A table of substitution energy and maximum gap near the Fermi level for point defects in crystals that contain copper

Here we look at 10 point defects in crystals that contain copper. Their substitution energy and maximum gap near the Fermi level, as listed below, are results of calculations with PBEsol, performed in GPAW 26.7.0.

| crystal | crystal structure | defect | substitution energy (eV) | max. gap near the Fermi level (eV) |
|---|---|---|---|---|
| CuBS2 | I-42d | Si-doped, cell of 32 atoms | 1.662 | 1.52 |
| LaCuSO | P4/nmm | As-doped, cell of 32 atoms | 1.622 | 1.37 |
| Cu2ZnSnS4 | I-4 | Hg-doped, cell of 32 atoms | 1.302 | 0.25 |
| CuInS2 | P6_3/mmc | Zn-doped, cell of 32 atoms | 0.929 | 0.81 |
| Ba2CuClO2 | R-3m | Zn-doped, cell of 24 atoms | 0.802 | 1.76 |
| CuP2 | P2_1/c | Ag-doped, cell of 24 atoms | 0.535 | 0.72 |
| CuCl | zinc blende | Br-doped, cell of 32 atoms | 0.202 | 0.52 |
| AlCuTe2 | I-42d | Ga-doped, cell of 32 atoms | 0.192 | 0.89 |
| Rb3CuO2 | P2_1/c | K-doped, cell of 24 atoms | -0.060 | 1.52 |
| InCu7O4 | P2/m | F-doped, cell of 24 atoms | -0.256 | 0.29 |

Among these crystals, the maximum gap near the Fermi level is largest for Zn-doped Ba2CuClO2 and smallest for Hg-doped Cu2ZnSnS4, with values of 1.76 eV and 0.25 eV respectively. If we compare maximum gap near the Fermi level and substitution energy, no consistent pattern emerges in this set. The defects considered here are neutral, and their energies refer to atoms exchanged with the pure elements.